**Calculated longitudinal speed of sound and elastic constant C44 of crystals that contain niobium**

This section reports calculated longitudinal speed of sound and elastic constant C44 for 11 crystals that contain niobium. All values were obtained with r2SCAN as implemented in the unnamed plane-wave code.

```json
[
  {"crystal": "BaNb2O6", "structure": "P-31m", "longitudinal speed of sound (km/s)": 5.34, "C44 (GPa)": 29.27},
  {"crystal": "LiTaNbAgO6", "structure": "R3", "longitudinal speed of sound (km/s)": 5.20, "C44 (GPa)": 39.88},
  {"crystal": "Nb3Te4", "structure": "P6_3/m", "longitudinal speed of sound (km/s)": 3.99, "C44 (GPa)": 54.65},
  {"crystal": "Nb3Ni", "structure": "Pm-3n", "longitudinal speed of sound (km/s)": 5.94, "C44 (GPa)": 63.28},
  {"crystal": "Nb3S4", "structure": "P6_3/m", "longitudinal speed of sound (km/s)": 5.79, "C44 (GPa)": 69.39},
  {"crystal": "Nb3Si", "structure": "Pm-3n", "longitudinal speed of sound (km/s)": 6.19, "C44 (GPa)": 71.19},
  {"crystal": "TaNbC", "structure": "P-3m1", "longitudinal speed of sound (km/s)": 6.15, "C44 (GPa)": 113.06},
  {"crystal": "Ta2NbN3", "structure": "P-6", "longitudinal speed of sound (km/s)": 6.87, "C44 (GPa)": 194.12},
  {"crystal": "Ta4NbP5", "structure": "P-6m2", "longitudinal speed of sound (km/s)": 6.08, "C44 (GPa)": 200.07},
  {"crystal": "TaNb2N3", "structure": "R32", "longitudinal speed of sound (km/s)": 7.95, "C44 (GPa)": 234.55},
  {"crystal": "Ta4NbN5", "structure": "P-6m2", "longitudinal speed of sound (km/s)": 7.13, "C44 (GPa)": 245.92}
]
```

- At the two ends of the range in elastic constant C44 are BaNb2O6, with 29.27 GPa, and Ta4NbN5, with 245.92 GPa.
- A higher elastic constant C44 mostly goes together with a higher longitudinal speed of sound in this table.
- The tendency does not hold for Nb3Te4 and BaNb2O6: with 54.65 GPa the elastic constant C44 of Nb3Te4 is higher than the 29.27 GPa of BaNb2O6, while the longitudinal speed of sound of Nb3Te4, 3.99 km/s, is lower than that of BaNb2O6, 5.34 km/s.
- Dividing the table into the 3 crystals that contain nitrogen and the remainder gives mean elastic constants C44 of 224.86 GPa and 80.10 GPa, respectively.